The table lists density and volume per atom for 12 crystals that contain bismuth, all calculated with PET-OMat-S in UPET.

| crystal | structure | density (g/cm³) | volume per atom (Å³) |
|---|---|---|---|
| LiBiI4 | Imma | 4.91 | 40.799 |
| Sr4BiSb | I4mm | 4.81 | 39.165 |
| SnBi2Te4 | I-4m2 | 6.89 | 36.066 |
| AlGaInBiSb4 | Aem2 | 5.33 | 35.314 |
| Ca3BiAs | Pm-3m | 3.97 | 33.820 |
| Al2BiSb | P-4m2 | 5.02 | 31.809 |
| Ag5Bi | R32 | 10.34 | 20.034 |
| YBi2ClO4 | P4/mmm | 7.30 | 17.244 |
| Ba2TaBiO6 | R-3 | 7.78 | 16.233 |
| NbPb2BiO6 | P4/mmm | 8.56 | 15.751 |
| YSc8Ga2BiN12 | C2/m | 5.51 | 12.123 |
| TiAlBi2O6 | Fm-3m | 8.35 | 11.710 |

On the whole, crystals with a higher density have a smaller volume per atom, though not without exception. Compare Ag5Bi with YSc8Ga2BiN12: Ag5Bi has the higher density (10.34 g/cm³ against 5.51 g/cm³) but the larger volume per atom (20.034 Å³ against 12.123 Å³).

Why Ag5Bi is denser than YSc8Ga2BiN12 despite its larger volume per atom: its atoms are heavier on average (124.7 u against 40.2 u). Since density is mass over volume per atom, that accounts for it. The same happens with SnBi2Te4 against Al2BiSb. SnBi2Te4 shows the higher density, 6.89 g/cm³ to 5.02 g/cm³, while its volume per atom of 36.066 Å³ is larger than the 31.809 Å³ of Al2BiSb. SnBi2Te4 is the denser of the two even though its volume per atom is larger. The reason is its heavier atoms: a mean atomic mass of 149.6 u against 96.2 u for Al2BiSb. The 4 crystals that contain oxygen have a mean density of 8.00 g/cm³, the others one of 5.85 g/cm³.